For 20 crystals that contain mercury, the effective hole mass, minimum direct gap and effective electron mass were calculated with GLLB-SC using GPAW 26.7.0. The values are given below. Geometries were taken from a previous relaxation with PBEsol. No calculation is needed for the mean atomic mass, which is fixed by the formula of each crystal.

```
crystal            hole mass (mₑ)  mean atomic mass (u)  minimum direct gap (eV)  electron mass (mₑ)
ZnHgPbS3 (P3m1)               0.5                    95                    1.904               0.226
Mg2HgS3 (P3m1)                0.5                    58                    2.377               0.221
BeCd2HgSe4 (Pmm2)             0.3                    94                    1.251               0.112
Mg3HgSeS3 (P3m1)              0.5                    56                    2.551               0.245
ZnHgSeS (R3m)                 0.2                    94                    0.972               0.075
ZnHgS2 (P3m1)                 0.3                    83                    1.353               0.122
Cs2HgO2 (I4/mmm)              1.7                   100                    4.636               0.938
MgCd2HgSe4 (Cm)               0.3                    96                    1.541               0.119
Zn2HgTe3 (P3m1)               0.1                   119                    0.752               0.054
MgHg2PbS4 (P3m1)              0.4                    95                    1.403               0.196
ZnHgSeS (P3m1)                0.2                    94                    1.017               0.082
CdHgSnS4 (I-4)                0.4                    80                    2.087               0.186
Hg3PbTe2Se2 (Cm)              0.8                   153                    0.873               0.160
HgPb5Te5S (Cm)                0.4                   159                    1.401               0.335
BeCd2HgTe4 (Pmm2)             0.2                   118                    1.295               0.103
HgPbSe2 (P3m1)                0.6                   141                    1.225               0.172
Zn3HgSe2S2 (Amm2)             0.3                    77                    1.726               0.121
Cd3HgSeS3 (Pm)                0.3                    89                    1.310               0.115
MgZnHg2S4 (P3m1)              0.4                    77                    1.094               0.148
MgCdHgTe3 (P3m1)              0.2                   120                    0.901               0.067
```

On the whole, effective electron mass increases along with minimum direct gap: where the minimum direct gap is larger, the effective electron mass is usually larger too. A counterexample is given by BeCd2HgTe4 and Hg3PbTe2Se2. Although BeCd2HgTe4 has the larger minimum direct gap (1.295 eV against 0.873 eV), a smaller effective electron mass is obtained for it (0.103 mₑ against 0.160 mₑ). In terms of minimum direct gap, Cs2HgO2 comes out on top with 4.636 eV, and Zn2HgTe3 at the bottom with 0.752 eV.